Computed mean nearest-neighbour distance, surface energy and work function for a set of films that contain bismuth

This table reports calculated mean nearest-neighbour distance, surface energy and work function for 6 films that contain bismuth. All values come from PBEsol calculations performed in Quantum ESPRESSO.

```
crystal     crystal structure    film  mean nearest-neighbour distance (Å)  surface energy (J/m²)  work function (eV)
GaBi(001)              P4/nmm  18.8 Å                                2.916                  0.285                 4.4
PtBi2(100)             I4/mmm   6.8 Å                                2.775                  0.714                 4.4
PbBi(001)           rock salt   6.4 Å                                3.059                  0.203                 4.3
ScBi(001)           rock salt  15.0 Å                                2.928                  0.582                 4.2
LaBi(001)           rock salt  19.7 Å                                3.246                  0.541                 3.9
Sr2Bi(100)             I4/mmm  10.1 Å                                3.357                  0.495                 2.5
```

An inverse relation between mean nearest-neighbour distance and work function is apparent. Crystals whose mean nearest-neighbour distance is larger generally have a smaller work function, though not in every case. One departure from the trend concerns PbBi(001) and ScBi(001). With 3.059 Å against 2.928 Å, PbBi(001) has the larger mean nearest-neighbour distance, but its work function (4.3 eV) is larger than that of ScBi(001) (4.2 eV).